## Computed band gaps for crystals that contain cadmium

For 19 crystals that contain cadmium, the band gaps were calculated with PBE+D3(BJ), using CP2K 2026.2, and are collected in the table. The calculations were performed on structures relaxed in advance with PBEsol. The mean atomic mass is derived from the chemical formula rather than from the calculations.

| crystal | structure | band gap (eV) | mean atomic mass (u) |
|---|---|---|---|
| SrCaCd4Bi4 | P2/m | 0.000 | 141.3 |
| CdHgS2 | P3m1 | 0.184 | 94.3 |
| Na2SrCdSb2 | Pmc2_1 | 0.247 | 81.6 |
| CdSnO3 | R32 | 0.468 | 55.8 |
| ZnCd5S6 | R3 | 1.301 | 68.3 |
| Zn2Cd2TeSe2S | P31m | 0.881 | 84.1 |
| Cd4HgTe5 | I-4 | 0.457 | 128.8 |
| HgCdTe2 | P3m1 | 0.000 | 142.1 |
| ZnAl4CdO8 | Cm | 2.058 | 29.6 |
| Li2Cd2PN | R3m | 0.000 | 47.3 |
| ZnCdGeO4 | Imma | 0.808 | 44.9 |
| Mg2ZnCdO4 | Pmm2 | 1.294 | 36.3 |
| Zn3Cd2HgSe6 | P3m1 | 0.227 | 91.3 |
| Mg3CdO4 | C2/m | 2.384 | 31.2 |
| CdZnS2 | Pm | 1.380 | 60.5 |
| CaCd2Sb2 | P-3m1 | 0.243 | 101.7 |
| LiCdAg2 | P4/mmm | 0.000 | 83.8 |
| Zn2Cd2TeSe2S | P3m1 | 0.427 | 84.1 |
| CdZnS2 | R3m | 1.377 | 60.5 |

Averaged over the 5 crystals that contain oxygen, the band gap is 1.402 eV. The remaining crystals average 0.480 eV. Crystals with a higher mean atomic mass mostly have a smaller band gap. Not all crystals follow this pattern. For Zn2Cd2TeSe2S (P31m), the mean atomic mass is 84.1 u and thus higher than the 47.3 u of Li2Cd2PN, while the band gap of Zn2Cd2TeSe2S (P31m) (0.881 eV) is larger than that of Li2Cd2PN (0.000 eV).